The surface energy and work function of 13 films that contain titanium were obtained from PBE calculations performed with the unnamed plane-wave code and are collected in the table.

```
crystal	crystal structure	film	surface energy (J/m²)	work function (eV)
TiGe(0001)	P6_3/mmc	15.2 Å	1.2	4.572
Ti3CoPd2Ge3(110)	Amm2	5.3 Å	1.8	4.324
HfTiN2(001)	Pmmn	6.2 Å	2.7	3.433
HfTiMo2C4(010)	C2/m	4.7 Å	2.9	4.028
TiPt8(001)	I4/mmm	7.9 Å	2.1	5.229
HfTiCN(11-20)	R3m	6.3 Å	3.0	3.391
TiNbRu2(110)	P4/mmm	6.5 Å	2.3	4.500
MgTiTlAg(110)	F-43m	9.6 Å	0.8	4.092
Ti2O3(0001)	R-3c	4.7 Å	1.0	3.296
TiNiGe2(100)	Pmn2_1	9.8 Å	1.1	4.256
TiNbMo2(010)	Imm2	6.7 Å	2.5	4.497
TiCu(101)	P4/nmm	13.8 Å	2.1	4.298
TiSiGe(001)	C2/c	4.4 Å	1.5	3.856
```

Among the crystals listed, the work function is largest for TiPt8(001), at 5.229 eV, and smallest for Ti2O3(0001), at 3.296 eV. The work function and the surface energy appear to be unrelated within this set. Although TiGe(0001) and TiNbRu2(110) have almost equal work functions (4.572 eV and 4.500 eV), a clear difference in the surface energy is found, with 1.2 J/m² against 2.3 J/m². The 3 crystals that contain hafnium have a mean work function of 3.617 eV, while the mean for the others is 4.292 eV.